Single layers: maximum atomic spin moment, ionisation energy and electron affinity

Below are 11 single layers. The columns give their maximum atomic spin moment, ionisation energy and electron affinity. These values come from PBEsol calculations in GPAW 26.7.0. A separate relaxation with PBE gave the crystal structures.

| crystal | max. spin moment of an atom (μB) | ionisation energy (eV) | electron affinity (eV) |
|---|---|---|---|
| VBiBr6 | 1.88 | 5.516 | 5.4 |
| Cu2ReBr6 | 1.98 | 5.258 | 4.9 |
| CdCoBr4 | 2.40 | 6.085 | 5.8 |
| FeAu2SiS4 | 3.12 | 4.617 | 4.4 |
| MnCu2Br6 | 3.33 | 5.764 | 5.6 |
| MnFeP2S6 | 3.98 | 5.231 | 4.5 |
| MnBi2Te4 | 4.11 | 4.828 | 4.2 |
| MnBiSbSe4 | 4.15 | 5.051 | 4.8 |
| MnBiSbS4 | 4.17 | 5.390 | 4.9 |
| MnPS3 | 4.23 | 5.207 | 5.1 |
| MnPO3 | 4.39 | 6.674 | 5.4 |

The maximum atomic spin moment ranges from 1.88 μB to 4.39 μB. The low end is VBiBr6. The high end is MnPO3. In this table, the maximum atomic spin moment and the electron affinity show no clear relation. 7 crystals contain manganese. Their mean maximum atomic spin moment is 4.05 μB. The mean for the others is 2.34 μB.